Maximum gap near the Fermi level and distance to the site's neighbours of point defects in crystals that contain silicon

The table below lists the maximum gap near the Fermi level and distance to the site's neighbours of 8 point defects in crystals that contain silicon, calculated with PBEsol in GPAW.

| crystal | crystal structure | defect | max. gap near the Fermi level (eV) | mean distance to neighbours (Å) |
|---|---|---|---|---|
| Ru2Si3 | P-4c2 | 12.5% Co | 0.5 | 2.36 |
| Si3N4 | P6_3/m | 6.25% O | 3.9 | 1.81 |
| SiGe | zinc blende | 6.25% Ga | 0.4 | 2.43 |
| SiO2 | P4_32_12 | 12.5% B | 5.4 | 1.46 |
| SiC | wurtzite | In-doped, −0.75% biaxial strain in the (0001) plane, cell of 36 atoms | 1.8 | 2.12 |
| SiGe2 | I-4m2 | 5% Sb | 0.4 | 2.59 |
| Si5Ge | C2/m | Sb-doped, cell of 24 atoms | 0.3 | 2.58 |
| Ge2SiN4 | Pm | Al-doped, cell of 28 atoms | 2.9 | 1.83 |

SiGe2 with 5% Sb has the largest distance to the site's neighbours in the table, at 2.59 Å, and SiO2 with 12.5% B the smallest, at 1.46 Å. A larger distance to the site's neighbours tends to come with a smaller maximum gap near the Fermi level in this table. SiGe2 with 5% Sb and Sb-doped Si5Ge go against this: SiGe2 with 5% Sb has a distance to the site's neighbours of 2.59 Å and Sb-doped Si5Ge one of 2.58 Å, but the maximum gap near the Fermi level is 0.4 eV for SiGe2 with 5% Sb and 0.3 eV for Sb-doped Si5Ge, so that of SiGe2 with 5% Sb is larger. For the 4 crystals that contain germanium, the mean distance to the site's neighbours is 2.36 Å, while the other crystals average 1.94 Å.